### Crystals of space group I-4m2 compared by basal-plane lattice thermal conductivity at 300 K and shear modulus

Listed are 12 crystals of space group I-4m2 together with their basal-plane lattice thermal conductivity at 300 K and shear modulus. The values were calculated in the unnamed plane-wave code with PBEsol.

```
crystal      basal-plane lattice thermal conductivity at 300 K (W/(m K))  shear modulus (GPa)
MgHg4S5                                                                2                   16
GaIn2Bi3                                                               3                   15
In2CuAsS2                                                              7                   25
In2CuAsSe2                                                             8                   23
GaIn2SbAs2                                                             9                   26
Ga3In5Sb8                                                              9                   22
In2CuAsTe2                                                            10                   22
Mg2Zn2CdS5                                                            12                   23
AlGa2In2Sb5                                                           12                   25
Mg2Zn3SeS4                                                            14                   24
GaIn2As2P                                                             24                   32
AlGa4Sb5                                                              27                   31
```

In general, a higher basal-plane lattice thermal conductivity at 300 K goes together with a higher shear modulus in this set, although the relation is not strict. The tendency does not hold for In2CuAsTe2 and In2CuAsS2. With a basal-plane lattice thermal conductivity at 300 K of 10 W/(m K), In2CuAsTe2 exceeds In2CuAsS2 (7 W/(m K)) in this respect, but its shear modulus of 22 GPa is lower than that of In2CuAsS2, which is 25 GPa. Mg2Zn2CdS5 is a further exception when compared with GaIn2SbAs2. Its basal-plane lattice thermal conductivity at 300 K is higher (12 W/(m K), compared with 9 W/(m K) for GaIn2SbAs2), whereas its shear modulus is lower (23 GPa, compared with 26 GPa). Of all entries, the shear modulus is highest for GaIn2As2P and lowest for GaIn2Bi3, the values being 32 GPa and 15 GPa respectively. The shear modulus decreases monotonically through the series In2CuAsS2 25 GPa, In2CuAsSe2 23 GPa, In2CuAsTe2 22 GPa, in which one element descends its group.